**The Young's modulus, bulk modulus, density and mean nearest-neighbour distance of crystals of space group Pm that contain platinum**

The 15 crystals of space group Pm that contain platinum in the table below were calculated with EAM in LAMMPS 22 Jul 2025, and for each we give the Young's modulus, bulk modulus, density and mean nearest-neighbour distance.

| crystal | Young's modulus (GPa) | bulk modulus (GPa) | density (g/cm³) | mean nearest-neighbour distance (Å) |
|---|---|---|---|---|
| Fe3Pt5 | 170.65 | 219 | 17.67 | 2.578 |
| Co2Pd5Pt | 172.74 | 208 | 12.63 | 2.639 |
| Fe9CoPdPt | 210.15 | 197 | 10.14 | 2.460 |
| Co2Ni8PdPt | 179.55 | 185 | 10.69 | 2.473 |
| Fe3CoNi6Pt2 | 154.35 | 181 | 11.77 | 2.492 |
| Co3Ni3Pt2 | 159.06 | 181 | 12.90 | 2.508 |
| Fe5Ni4Pt3 | 126.49 | 181 | 13.03 | 2.527 |
| FeCoNi8PdPt | 173.59 | 179 | 10.65 | 2.473 |
| FeCoNiPt | 137.49 | 178 | 13.00 | 2.501 |
| Fe3Co3Ni3PdPt2 | 135.22 | 174 | 11.85 | 2.503 |
| Fe2Ni8PdPt | 167.14 | 173 | 10.59 | 2.471 |
| Fe3Co3Ni5Pt | 159.52 | 170 | 10.21 | 2.488 |
| Fe3Co3Ni3Pd2Pt | 138.49 | 158 | 10.62 | 2.522 |
| Fe6Co2Ni3Pt | 117.96 | 150 | 9.96 | 2.496 |
| Cu3AgPt2 | 118.31 | 143 | 14.09 | 2.619 |

On the whole, the bulk modulus rises with the Young's modulus. The trend does not hold for Fe3Co3Ni5Pt and Fe5Ni4Pt3. Although the Young's modulus of Fe3Co3Ni5Pt is higher (159.52 GPa versus 126.49 GPa), its bulk modulus (170 GPa) is lower than that of Fe5Ni4Pt3 (181 GPa). Fe9CoPdPt has the highest Young's modulus in the table, at 210.15 GPa, and Fe6Co2Ni3Pt has the lowest Young's modulus, at 117.96 GPa. The mean Young's modulus is 168.13 GPa among the 7 entries that contain palladium and 142.98 GPa among those that do not.